Computed band gap and formation energy of selected crystals of space group I4/mmm that contain chlorine

The table lists the band gap and formation energy of 8 crystals of space group I4/mmm that contain chlorine, calculated with PBE in Quantum ESPRESSO. The mean atomic mass follows from the formula alone and was not calculated.

\begin{tabular}{lrrr}
\hline
crystal & mean atomic mass (u) & band gap (eV) & formation energy (eV/atom) \\
\hline
Cs2Ca2Br5Cl & 78.09 & 4.422 & -2.130 \\
CsRb3Br2Cl2 & 77.50 & 4.454 & -1.917 \\
K5Br4Cl & 55.06 & 4.397 & -1.869 \\
Na5Br4Cl & 47.00 & 4.157 & -1.687 \\
Rb5H4Cl & 46.68 & 2.850 & -0.474 \\
K3Co2Cl7 & 40.28 & 0.000 & -1.245 \\
K3Fe2Cl7 & 39.76 & 0.000 & -1.354 \\
Li5Br4Cl & 38.98 & 5.051 & -1.662 \\
\hline
\end{tabular}

For Li5Br4Cl 5.051 eV, Na5Br4Cl 4.157 eV, K5Br4Cl 4.397 eV, which differ only in one element taken down a group, the band gap rises at some steps and falls at others. For the majority of entries, a higher formation energy is accompanied by a smaller band gap. Li5Br4Cl and Cs2Ca2Br5Cl run counter to this trend. The formation energy is −1.662 eV/atom for Li5Br4Cl and −2.130 eV/atom for Cs2Ca2Br5Cl, whereas the band gap is 5.051 eV and 4.422 eV, so that the band gap of Li5Br4Cl is larger despite its higher formation energy.